# Maximum gap near the Fermi level and change in volume per atom of point defects in crystals that contain nitrogen

This table gathers calculated maximum gap near the Fermi level and change in volume per atom for 12 point defects in crystals that contain nitrogen. The calculations were done in VASP 6.6.1 with r2SCAN.

| crystal | crystal structure | defect | max. gap near the Fermi level (eV) | change in volume (%) |
|---|---|---|---|---|
| NaCNO | R3m | 12.5% Mg | 4.851 | -0.198 |
| Ti2N2O | Cc | 25% C | 0.459 | 2.662 |
| InAlN2 | P3m1 | Zn-doped, cell of 32 atoms | 1.221 | -2.179 |
| Sc2AlInN4 | Pmm2 | Sn-doped, cell of 32 atoms | 1.657 | 1.999 |
| ScInN2 | P-3m1 | Sn-doped, cell of 36 atoms | 1.111 | -0.135 |
| YScInN3 | P3m1 | Ti-doped, cell of 24 atoms | 1.216 | -1.510 |
| Ge2SiN4 | P2_1/m | 12.5% O | 1.810 | 3.195 |
| BN | zinc blende | Zn-doped, cell of 54 atoms | 4.452 | 3.071 |
| AlIn2N3 | Cm | 16.7% Si | 0.860 | -0.103 |
| Y2ScIn3N6 | C2 | 16.7% C | 0.647 | 2.069 |
| ScN | P6_3/mmc | C-doped, cell of 32 atoms | 0.636 | 0.798 |
| Sc3InN4 | I4/mmm | 25% C | 0.389 | 2.666 |

Sorting by change in volume per atom leaves the maximum gap near the Fermi level without a clear pattern. Ge2SiN4 with 12.5% O has the largest change in volume per atom here, 3.195 %, while Zn-doped InAlN2 has the smallest change in volume per atom, -2.179 %.